Crystals of space group Cmm2: density and mean nearest-neighbour distance

Below you find the density and mean nearest-neighbour distance of 13 crystals of space group Cmm2. None of these values were measured. They were calculated with PET-OMAD-S in UPET 0.3.1. One column is different from the others. The mean atomic mass comes from the formula, not from the calculations.

| crystal | density (g/cm³) | mean nearest-neighbour distance (Å) | mean atomic mass (u) |
|---|---|---|---|
| TiVW2Se8 | 7.3 | 2.444 | 91.52 |
| Cs3Rb3IBr2Cl3 | 4.1 | 3.472 | 87.35 |
| Zn6Cd2Te2SeS5 | 5.0 | 2.411 | 69.47 |
| BaAl2Ga2 | 4.9 | 2.791 | 66.15 |
| TiVW2S8 | 5.6 | 2.324 | 60.25 |
| Sc3Al3Ga2As8 | 4.0 | 2.492 | 59.66 |
| Y3In5N8 | 7.5 | 2.329 | 59.55 |
| Nb2WMoSi8 | 6.9 | 2.621 | 57.52 |
| TiVW2O8 | 7.8 | 1.928 | 49.54 |
| WMoO6 | 5.6 | 1.780 | 46.97 |
| Si3Ge2SnC2 | 4.8 | 2.084 | 46.53 |
| Zn3Al2Ge3N8 | 5.3 | 1.857 | 36.25 |
| ZrSiGe2O8 | 5.5 | 1.854 | 32.71 |

Which crystal has the largest mean nearest-neighbour distance? The answer is Cs3Rb3IBr2Cl3, with 3.472 Å. The smallest mean nearest-neighbour distance is found for WMoO6, with 1.780 Å. The mean atomic mass and the mean nearest-neighbour distance tend to move together. Where the mean atomic mass is higher, the mean nearest-neighbour distance is usually larger too. A few crystals may not follow this. Here is one exception. The mean atomic mass of TiVW2Se8 is 91.52 u, and that of BaAl2Ga2 is 66.15 u. So TiVW2Se8 has the higher mean atomic mass. But the mean nearest-neighbour distance of TiVW2Se8 is smaller: 2.444 Å, compared with 2.791 Å for BaAl2Ga2. Likewise, Zn6Cd2Te2SeS5 and Nb2WMoSi8 do not fit the tendency. The mean atomic mass of Zn6Cd2Te2SeS5, 69.47 u, is higher than the 57.52 u of Nb2WMoSi8. Even so, Zn6Cd2Te2SeS5 has the smaller mean nearest-neighbour distance. Its value is 2.411 Å, while Nb2WMoSi8 has 2.621 Å.